Here we give the band gaps for 8 crystals of space group R3m. These are calculated values, obtained with optB88-vdW in SIESTA 5.4.2. The structures were not relaxed with the method used for these calculations. They come from an earlier relaxation with PBE. The mean atomic mass is not a calculated result. It follows directly from the chemical formula.

| crystal | band gap (eV) | mean atomic mass (u) |
|---|---|---|
| Zn2Cd2Te3Se | 0.42 | 102 |
| HfMoCN | 0.00 | 75 |
| K4ZnBiAs | 0.44 | 72 |
| NbMoCN | 0.00 | 54 |
| Li2MgGe2Sn | 0.00 | 50 |
| ScGa2InN4 | 0.94 | 44 |
| Al2Ga3P5 | 1.67 | 42 |
| ZnAlGaO4 | 1.91 | 32 |

On the whole, the higher the mean atomic mass, the smaller the band gap. The trend has exceptions. Zn2Cd2Te3Se has a higher mean atomic mass than NbMoCN (102 u against 54 u), yet its band gap, 0.42 eV, is larger than that of NbMoCN, 0.00 eV. Among the crystals that contain gallium, 3 in number, the mean band gap is 1.51 eV, against 0.17 eV among the others.